# Overview of density and volume per atom for crystals that contain germanium

The table below lists the density and volume per atom of 8 crystals that contain germanium, all calculated with PET-OMat-S in UPET.

\begin{tabular}{lrr}
\hline
crystal & density (g/cm³) & volume per atom (Å³) \\
\hline
Si4GeC3 (Amm2) & 3.6 & 12.8 \\
Ti8Ge7C (F-43m) & 4.2 & 22.3 \\
Si3Ge4Sn (P3m1) & 4.3 & 23.8 \\
GeSiC2 (P-4m2) & 4.6 & 11.3 \\
SiGe5 (I-4m2) & 4.7 & 23.2 \\
GeTe (rock salt) & 6.2 & 27.0 \\
Co5Ni3SiGe3 (P3m1) & 8.6 & 11.5 \\
Pd4Ir4Si5Ge3 (Pm) & 10.5 & 15.4 \\
\hline
\end{tabular}

In terms of density, Si4GeC3 sits at the low end with 3.6 g/cm³ and Pd4Ir4Si5Ge3 at the high end with 10.5 g/cm³. For these crystals, knowing the volume per atom tells you little about the density. For reference, density equals mean atomic mass over volume per atom. If the mass is in u and the volume in Å³, a factor of 1.6605 converts the result to g/cm³. With a volume per atom of 11.3 Å³ for GeSiC2 and 11.5 Å³ for Co5Ni3SiGe3, the two are almost equal there, yet the density is 4.6 g/cm³ against 8.6 g/cm³. Crystals that contain carbon (3 of them) have a mean density of 4.1 g/cm³, compared with 6.9 g/cm³ for the others.